Calculations with PBE in VASP 6.6.1 were carried out for 14 vanadium vacancies, and the resulting density of states near the Fermi level and defect formation energy are collected below.

| crystal | crystal structure | defect | DOS within 0.4 eV of the Fermi level (states/eV per atom) | defect formation energy (eV) |
|---|---|---|---|---|
| VGe3 | Pm-3n | V vacancy, cell of 31 atoms | 0.670 | 0.73 |
| VN | P6_3/mmc | V vacancy (site 1 of 2), cell of 31 atoms | 0.553 | 2.11 |
| V2AlO4 | I4_1/amd | V vacancy, cell of 27 atoms | 0.493 | 1.42 |
| ScV4N5 | P4/mmm | V vacancy, cell of 29 atoms | 0.492 | 3.25 |
| HfVH4 | R-3m | V vacancy, cell of 23 atoms | 0.417 | 0.97 |
| VMoN2 | P6_3/mmc | V vacancy, cell of 31 atoms | 0.408 | 4.25 |
| Nb2VN3 | P-6m2 | V vacancy, cell of 23 atoms | 0.376 | 4.02 |
| V4GeS8 | F-43m | V vacancy, cell of 25 atoms | 0.365 | 2.89 |
| TiVC2 | R-3m | V vacancy, cell of 27 atoms | 0.347 | 6.25 |
| VO2 | P4_2/mnm | V vacancy, cell of 23 atoms | 0.308 | -2.69 |
| TaNbVN3 | Amm2 | V vacancy, cell of 29 atoms | 0.298 | 3.90 |
| TiV3O8 | Cm | V vacancy (11-fold site), cell of 35 atoms | 0.276 | 4.86 |
| TaVO4 | Cmmm | V vacancy, cell of 23 atoms | 0.258 | 3.04 |
| V3Al3C4O4 | Pm | V vacancy (next to 2 C and 3 O), cell of 27 atoms | 0.215 | 0.65 |

No consistent tendency linking the density of states near the Fermi level to the defect formation energy is observed in the table. At the ends of the range of the defect formation energy stand the V vacancy in TiVC2 (6.25 eV) and the V vacancy in VO2 (-2.69 eV). Defect energies are given for neutral defects, with atoms exchanged with the pure elements.